Computed minimum direct gaps for crystals that contain lead

Using PBEsol+U in SIESTA, we calculated the minimum direct gaps of 10 crystals that contain lead, and the results are collected in the table below. The structures used here come from an earlier relaxation with PBE, a different method from the one used for the values. The mean atomic mass in the table is not a calculated result, but follows directly from each formula.

\begin{tabular}{lrrr}
\hline
crystal & structure & minimum direct gap (eV) & mean atomic mass (u) \\
\hline
SrHf2PbO6 & Pmm2 & 3.26 & 74.78 \\
SrZr2PbO6 & Pmm2 & 3.25 & 57.33 \\
SrTi2PbO6 & Pmm2 & 3.13 & 48.65 \\
ZrTi2Pb3O9 & P4mm & 2.79 & 63.50 \\
HfTi2Pb3O9 & P4mm & 2.74 & 69.32 \\
PbTiO3 & I4/m & 2.66 & 60.61 \\
TiSnPb2O6 & R3m & 2.43 & 67.70 \\
TiSnPb2O6 & Fm-3m & 2.37 & 67.70 \\
SnPbO3 & I4/m & 1.64 & 74.78 \\
Sr2TiPbO6 & I4/m & 1.42 & 52.63 \\
\hline
\end{tabular}

In this table, the mean atomic mass does not rise or fall in any consistent way with the minimum direct gap. The 3 crystals that contain tin have a mean minimum direct gap of 2.15 eV, against 2.75 eV for the rest.